### Computed density and mean nearest-neighbour distance for crystals of two elements

I calculated the density and mean nearest-neighbour distance of 6 crystals of two elements with r2SCAN, running the unnamed code, and set out the values in the table below. Note that only the mean atomic mass is not calculated here: it is determined by the formula.

```
crystal	structure	density (g/cm³)	mean nearest-neighbour distance (Å)	mean atomic mass (u)
GeSb	Pmna	6.7	2.83	97.2
GaBi	zinc blende	7.2	2.75	139.4
Pd4Mo	R-3m	11.6	2.74	104.3
Ag2S	antifluorite	6.9	2.68	82.6
TiSe	Pnma	6.0	2.53	63.4
SnO2	Fd-3m	2.9	1.91	50.2
```

Looking down the table, I see that the crystals with a larger mean nearest-neighbour distance mostly show a higher mean atomic mass too. A counterexample: GeSb (mean nearest-neighbour distance 2.83 Å, mean atomic mass 97.2 u) and GaBi (mean nearest-neighbour distance 2.75 Å, mean atomic mass 139.4 u). The mean nearest-neighbour distance of GeSb is larger, yet its mean atomic mass is lower. No crystal in the table exceeds GeSb in mean nearest-neighbour distance (2.83 Å), and none falls below SnO2 (1.91 Å).